## Table of formation energy and density of states near the Fermi level for crystals that contain silicon

Below are calculated values of formation energy and density of states near the Fermi level for 14 crystals that contain silicon. All calculations used optB88-vdW in SIESTA 5.4.2.

```json
[
  {"crystal": "ZrHfSiGe (P2_1/m)", "formation energy (eV/atom)": -0.737, "DOS within 0.2 eV of the Fermi level (states/eV per atom)": 0.33},
  {"crystal": "ZrHfNi4Si4 (Cmmm)", "formation energy (eV/atom)": -0.720, "DOS within 0.2 eV of the Fermi level (states/eV per atom)": 0.54},
  {"crystal": "ZrTiNi4Si4 (Cmmm)", "formation energy (eV/atom)": -0.657, "DOS within 0.2 eV of the Fermi level (states/eV per atom)": 0.69},
  {"crystal": "Ti3Ni3SiGe2 (P-6)", "formation energy (eV/atom)": -0.655, "DOS within 0.2 eV of the Fermi level (states/eV per atom)": 0.64},
  {"crystal": "SrAlSi (P-6m2)", "formation energy (eV/atom)": -0.537, "DOS within 0.2 eV of the Fermi level (states/eV per atom)": 0.41},
  {"crystal": "HfNbSiGe (P2_1/m)", "formation energy (eV/atom)": -0.487, "DOS within 0.2 eV of the Fermi level (states/eV per atom)": 0.45},
  {"crystal": "Ti3NbSi2C2 (Pmm2)", "formation energy (eV/atom)": -0.334, "DOS within 0.2 eV of the Fermi level (states/eV per atom)": 0.69},
  {"crystal": "HfVSi2 (Pmmm)", "formation energy (eV/atom)": -0.242, "DOS within 0.2 eV of the Fermi level (states/eV per atom)": 0.72},
  {"crystal": "MnSi (CsCl type)", "formation energy (eV/atom)": -0.200, "DOS within 0.2 eV of the Fermi level (states/eV per atom)": 1.02},
  {"crystal": "NiPdPtSi6 (Imm2)", "formation energy (eV/atom)": -0.188, "DOS within 0.2 eV of the Fermi level (states/eV per atom)": 0.30},
  {"crystal": "CdSiTe2Se (R3m)", "formation energy (eV/atom)": -0.104, "DOS within 0.2 eV of the Fermi level (states/eV per atom)": 0.45},
  {"crystal": "CuSiP2 (I-42d)", "formation energy (eV/atom)": -0.090, "DOS within 0.2 eV of the Fermi level (states/eV per atom)": 0.57},
  {"crystal": "WMoSi2Ge2 (P4/mmm)", "formation energy (eV/atom)": -0.058, "DOS within 0.2 eV of the Fermi level (states/eV per atom)": 0.18},
  {"crystal": "NbSiC2 (P6_3mc)", "formation energy (eV/atom)": 0.060, "DOS within 0.2 eV of the Fermi level (states/eV per atom)": 0.46}
]
```

- The extremes of density of states near the Fermi level are 1.02 states/eV per atom for MnSi and 0.18 states/eV per atom for WMoSi2Ge2.
- No clear relation between the formation energy and the density of states near the Fermi level is apparent in these data.
- Averaged over the 4 crystals that contain germanium, the density of states near the Fermi level is 0.40 states/eV per atom. Over the remaining crystals it is 0.58 states/eV per atom.